Computed mean nearest-neighbour distance and surface energy of films with (101) faces

Listed below are 8 films with (101) faces. For each, the mean nearest-neighbour distance and surface energy were calculated with r2SCAN+D3(BJ)-ATM, using the unnamed code.

```
crystal      crystal structure    film  mean nearest-neighbour distance (Å)  surface energy (J/m²)
BiVO4(101)              I4_1/a  14.0 Å                                1.798                   0.57
TiO2(101)             I4_1/amd  14.0 Å                                1.871                   0.82
HfO2(101)             P4_2/nmc   8.8 Å                                2.062                   1.47
ZrSO(101)               P4/nmm   9.3 Å                                2.270                   1.64
V5S4(101)                 I4/m   8.8 Å                                2.304                   1.93
V8Au(101)               I4/mmm  11.6 Å                                2.456                   2.98
Cu2Ag3(101)             P4/nmm  11.2 Å                                2.632                   1.47
PdPt(101)               P4/mmm  13.5 Å                                2.742                   1.89
```

Crystals with a larger mean nearest-neighbour distance mostly have a higher surface energy as well. This is a tendency, and exceptions occur. Against the trend, the surface energy of Cu2Ag3(101) is lower than that of V5S4(101), at 1.47 J/m² against 1.93 J/m². This holds although the mean nearest-neighbour distance of Cu2Ag3(101) is larger, at 2.632 Å against 2.304 Å. The surface energy ranges from 0.57 J/m² for BiVO4(101) to 2.98 J/m² for V8Au(101). For the 4 crystals that contain oxygen, the surface energy averages 1.12 J/m². For all others it averages 2.07 J/m².